The table holds calculated minimum direct gaps for 8 crystals of space group Pmm2. The method was LDA, and the program was GPAW 26.7.0. All structures were first relaxed. This was done with PBEsol. Unlike the other values, the mean atomic mass follows directly from the formula.

| crystal | minimum direct gap (eV) | mean atomic mass (u) |
|---|---|---|
| BaHf2PbO6 | 3.65 | 79.75 |
| Ba2LaTaO6 | 3.11 | 69.05 |
| NaLaHf2O6 | 3.79 | 61.49 |
| RbYSO | 1.06 | 55.61 |
| Sr2LaNbO6 | 2.56 | 50.30 |
| K2TaNbO6 | 1.99 | 44.80 |
| Na2TaNbO6 | 2.06 | 41.58 |
| Li2TaNbO6 | 1.92 | 38.37 |

NaLaHf2O6 has the largest minimum direct gap in the table, 3.79 eV. The smallest minimum direct gap belongs to RbYSO, with 1.06 eV. As a rule, the mean atomic mass is higher in the crystals whose minimum direct gap is larger. The rule is not strict. The trend has exceptions. One is Na2TaNbO6. Its minimum direct gap is 2.06 eV, above the 1.06 eV of RbYSO. But its mean atomic mass, 41.58 u, is lower than the 55.61 u of RbYSO. Now group the crystals. Those that contain lanthanum number 3. Their minimum direct gap averages 3.15 eV, against 2.14 eV for the others. The series Li2TaNbO6 1.92 eV, Na2TaNbO6 2.06 eV, K2TaNbO6 1.99 eV changes one element down a group. The minimum direct gap changes direction along the way.